# Reading a table of crystals with the rutile structure: density of states near the Fermi level, density and lattice parameter c

The density of states near the Fermi level, density and lattice parameter c of 15 crystals with the rutile structure appear in the table that follows. They come from calculations with r2SCAN, carried out in VASP. The mean atomic mass column is obtained from the formula alone, not from the computed results.

```
crystal  DOS within 0.2 eV of the Fermi level (states/eV per atom)  mean atomic mass (u)  density (g/cm³)   c (Å)
TaO2                                                          0.35                  71.0            10.02  2.8523
Mo2N                                                          0.66                  68.6             9.18  2.9220
RhO2                                                          0.62                  45.0             7.18  3.0949
Hf2N                                                          0.38                 123.7            13.47  3.2398
MoS2                                                          0.60                  53.4             4.79  3.2511
PdF2                                                          0.84                  48.1             5.93  3.5699
TiSe2                                                         0.13                  68.6             5.00  3.5761
OsS2                                                          0.25                  84.8             8.07  3.6850
IrS2                                                          0.87                  85.4             8.03  3.6951
PbH2                                                          0.13                  69.7             7.15  3.7830
RhSe2                                                         1.22                  87.0             6.98  3.8783
IrSe2                                                         1.13                 116.7             9.31  3.9015
PbSe2                                                         0.54                 121.7             6.52  4.1867
CaSi2                                                         0.26                  32.1             1.67  6.0735
CaGe2                                                         0.28                  61.8             3.14  6.1166
```

Setting the density against the density of states near the Fermi level, we find no consistent pattern in these crystals. A near match in density between RhO2 and PbH2 (7.18 g/cm³ against 7.15 g/cm³) does not carry over to the density of states near the Fermi level, which is 0.62 states/eV per atom for RhO2 and 0.13 states/eV per atom for PbH2.